## Values of mean nearest-neighbour distance, minimum optical phonon frequency and maximum zone-centre phonon frequency without LO shift across crystals of space group P-4m2

We ran MACE-MPA-0 calculations in MACE 0.3.16 on 15 crystals of space group P-4m2 and collected their mean nearest-neighbour distance, minimum optical phonon frequency and maximum zone-centre phonon frequency without LO shift in the table below. We list the mean atomic mass for reference only, since it comes from the formula and not from the calculations.

| crystal | mean nearest-neighbour distance (Å) | mean atomic mass (u) | min. optical phonon at Γ (cm⁻¹) | max. phonon at Γ, no LO shift (cm⁻¹) |
|---|---|---|---|---|
| La2MoSbTe2 | 3.1093 | 125.1 | 14.66 | 130.2 |
| La2MoSbSe2 | 2.9484 | 108.9 | 26.07 | 150.9 |
| La2MoSbS2 | 2.8575 | 93.3 | 31.02 | 216.6 |
| GaIn3Pt2 | 2.7458 | 134.1 | 63.38 | 165.4 |
| Fe2CuAuSb2 | 2.6898 | 102.6 | 60.52 | 181.9 |
| Fe3Cu3Sb2 | 2.6778 | 75.2 | 73.59 | 189.9 |
| AlIn2BSb4 | 2.6225 | 94.3 | 40.77 | 374.4 |
| HfTiSe4 | 2.6009 | 90.4 | -53.59 | 216.6 |
| Hf3SnS8 | 2.5178 | 75.9 | -33.17 | 319.6 |
| Zr2HfGeS8 | 2.5064 | 57.5 | -39.70 | 323.6 |
| CdZnS2 | 2.4237 | 60.5 | 67.86 | 287.6 |
| Pt2NCl | 2.1475 | 109.9 | 64.96 | 481.0 |
| Mg2Co3Ni3C2 | 2.0438 | 42.6 | 93.00 | 519.8 |
| Hf2TiNbO8 | 2.0110 | 52.1 | -134.95 | 679.3 |
| HfV3O8 | 1.9600 | 38.3 | -128.27 | 641.3 |

The mean nearest-neighbour distance and the maximum zone-centre phonon frequency without LO shift mostly move in opposite directions here, with a few crystals out of step. For AlIn2BSb4 and CdZnS2 the rule breaks down. The mean nearest-neighbour distance is 2.6225 Å for AlIn2BSb4 and 2.4237 Å for CdZnS2, while the maximum zone-centre phonon frequency without LO shift is 374.4 cm⁻¹ for AlIn2BSb4 and 287.6 cm⁻¹ for CdZnS2, so the maximum zone-centre phonon frequency without LO shift of AlIn2BSb4 is higher. A further exception comes from comparing La2MoSbS2 with Fe2CuAuSb2. For mean nearest-neighbour distance, La2MoSbS2 reaches 2.8575 Å and Fe2CuAuSb2 reaches 2.6898 Å, so the mean nearest-neighbour distance of La2MoSbS2 is larger. Even so, the maximum zone-centre phonon frequency without LO shift of La2MoSbS2 (216.6 cm⁻¹) is higher than that of Fe2CuAuSb2 (181.9 cm⁻¹). For La2MoSbS2 216.6 cm⁻¹, La2MoSbSe2 150.9 cm⁻¹, La2MoSbTe2 130.2 cm⁻¹, where one element steps down its group, the maximum zone-centre phonon frequency without LO shift drops steadily from one member to the next. Averaged over the 3 crystals that contain molybdenum, the maximum zone-centre phonon frequency without LO shift is 165.9 cm⁻¹, compared with 365.0 cm⁻¹ for the remaining ones. For those new to these tables: negative frequencies are how imaginary modes are written here. Any such mode tells us the structure is not stable as built.